## Computed shear modulus and Poisson's ratio for a set of crystals of two elements

For 11 crystals of two elements, the shear modulus and Poisson's ratio were calculated with MACE-MPA-0, using MACE 0.3.16, and are listed below.

| crystal | shear modulus (GPa) | Poisson's ratio |
|---|---|---|
| SnN (rock salt) | 59 | 0.33 |
| SrO (P6_3/mmc) | 29 | 0.31 |
| HfZn3 (I4/mmm) | 49 | 0.29 |
| TiO (rock salt) | 71 | 0.35 |
| Co3Cu (Cmmm) | 91 | 0.30 |
| Re3Mo (Pmm2) | 45 | 0.42 |
| AgPb (CsCl type) | 4 | 0.45 |
| Ta3Nb5 (Pmmm) | 21 | 0.44 |
| SiC (zinc blende) | 159 | 0.21 |
| Nb15Al (Pm-3m) | 19 | 0.45 |
| NiMo3 (Cu3Au type) | 60 | 0.39 |

The Poisson's ratio and the shear modulus tend to move in opposite directions: where the Poisson's ratio is higher, the shear modulus is mostly lower. TiO and HfZn3 depart from this tendency. The Poisson's ratio of TiO is higher (0.35 against 0.29), but its shear modulus is higher (71 GPa against 49 GPa). Of all entries, SiC has the highest shear modulus (159 GPa) and AgPb the lowest shear modulus (4 GPa).